The following table contains calculated values: the work function and net spin moment per atom of 6 films that contain oxygen, obtained with RPBE in SIESTA. The calculations use structures that had previously been relaxed with PBEsol.

```
crystal	crystal structure	film	work function (eV)	net moment per atom (μB)
TiNbO4(100)	I-4m2	5.9 Å	3.443	0.040
Sr2NbRuO6(100)	I4/m	11.1 Å	3.546	0.100
NbVO4(100)	I-4m2	5.8 Å	3.801	0.247
VCr2O6(001)	P4_2/mnm	12.8 Å	4.097	0.556
TiVO4(010)	Cmmm	6.5 Å	4.984	0.167
VO2(100)	P4_2/mnm	6.8 Å	5.521	0.333
```

VCr2O6(001) shows the largest net spin moment per atom in the table (0.556 μB), while the smallest belongs to TiNbO4(100) (0.040 μB). As the net spin moment per atom increases, the work function mostly increases too. Compare NbVO4(100) with TiVO4(010). The net spin moment per atom is larger for NbVO4(100) (0.247 μB, against 0.167 μB), while the work function of NbVO4(100) is smaller (3.801 eV, against 4.984 eV). For the 3 crystals that contain niobium, the net spin moment per atom averages 0.129 μB, against 0.352 μB for the other crystals.